Data on maximum atomic spin moment and gap between filled and empty levels for point defects in crystals that contain zirconium

Listed below are 11 point defects in crystals that contain zirconium with their maximum atomic spin moment and gap between filled and empty levels, all calculated with PBE in CP2K. Geometries come from an earlier relaxation with PBEsol.

```
crystal    crystal structure                                      defect  max. spin moment of an atom (μB)  gap between filled and empty levels (eV)
Zr3GeO8                I-42m  Zr vacancy (8-fold site), cell of 47 atoms                             0.000                                      0.00
Ba2ZrTiO6              Fm-3m                Ba vacancy, cell of 39 atoms                             0.000                                      0.00
ZrHf2TiO8              P-42m                Zr vacancy, cell of 47 atoms                             0.290                                      0.00
SrSc2ZrO6             Pmc2_1           Sc interstitial, cell of 41 atoms                             0.603                                      0.19
ZrHf3O8                 Pmm2                                     6.25% N                             0.714                                      0.32
ZrO2                P4_2/nmc                Zr vacancy, cell of 47 atoms                             0.727                                      0.36
ZrHfO4                 P-4m2                Zr vacancy, cell of 23 atoms                             0.749                                      0.42
Zr3HfO8                P-42m  Zr vacancy (4-fold site), cell of 23 atoms                             0.756                                      0.40
Zr3Si3N8                  R3                   C-doped, cell of 28 atoms                             0.762                                      0.96
ZrHfGe2O8                I-4  Ge vacancy (site 2 of 2), cell of 23 atoms                             0.787                                      0.43
Zr2HfTiO8              P-42m                   V-doped, cell of 24 atoms                             1.075                                      0.64
```

The Zr vacancy in Zr3HfO8 and C-doped Zr3Si3N8 have nearly the same maximum atomic spin moment (0.756 μB and 0.762 μB) but clearly different gap between filled and empty levels: 0.40 eV against 0.96 eV. Sorting by maximum atomic spin moment shows a tendency: the larger the maximum atomic spin moment, the larger the gap between filled and empty levels, with some departures. The Zr vacancy in Zr3HfO8 and the Zr vacancy in ZrHfO4 run against this tendency: the Zr vacancy in Zr3HfO8 has the larger maximum atomic spin moment of the two (0.756 μB against 0.749 μB), yet its gap between filled and empty levels is smaller (0.40 eV against 0.42 eV). Averaged over the 6 crystals that contain hafnium, the maximum atomic spin moment is 0.729 μB. For the rest, it is 0.418 μB.